### Computed minimum direct gaps for crystals that contain arsenic

We calculated the minimum direct gaps of 15 crystals that contain arsenic with HSE06, using VASP, and collected the results in the table below. Before the calculations, each structure was relaxed with PBE. The mean atomic mass is set by the formula alone, not by the calculations. Whether every one of these crystals can actually be made is beyond what these calculations show. Some exist only on paper.

```
crystal            minimum direct gap (eV)  mean atomic mass (u)
Al6As5P (P31m)                       2.552                  47.3
AlAuAsCl (R3m)                       1.797                  83.6
Al4AsP3 (Cm)                         2.458                  34.5
Al5As2P3 (R3m)                       3.053                  37.8
Al4InAs2P3 (Cm)                      2.109                  46.6
Al3InAsP3 (Pmm2)                     2.241                  45.5
Al4AsP3 (P-43m)                      1.999                  34.5
Ga7InAs7P (Cm)                       0.906                  72.4
TlAsF6 (R-3)                         5.985                  49.2
Al3GaAsP3 (Pmm2)                     2.259                  39.8
Cu6Hg3As4S12 (R3)                    1.181                  66.7
Al3Ga2As5 (R3m)                      1.731                  59.5
RuAs2 (Pnnm)                         1.470                  83.6
Al4AsP3 (R3m)                        3.042                  34.5
PtAs2 (Pa-3)                         1.336                 115.0
```

Of all entries, TlAsF6 has the largest minimum direct gap (5.985 eV) and Ga7InAs7P the smallest minimum direct gap (0.906 eV). As a rule, a higher mean atomic mass comes with a smaller minimum direct gap here, with some exceptions. TlAsF6 and Al4AsP3 (P-43m) run the other way. The mean atomic mass of TlAsF6, at 49.2 u, is higher than the 34.5 u of Al4AsP3 (P-43m), yet the minimum direct gap of TlAsF6 is larger, at 5.985 eV against 1.999 eV.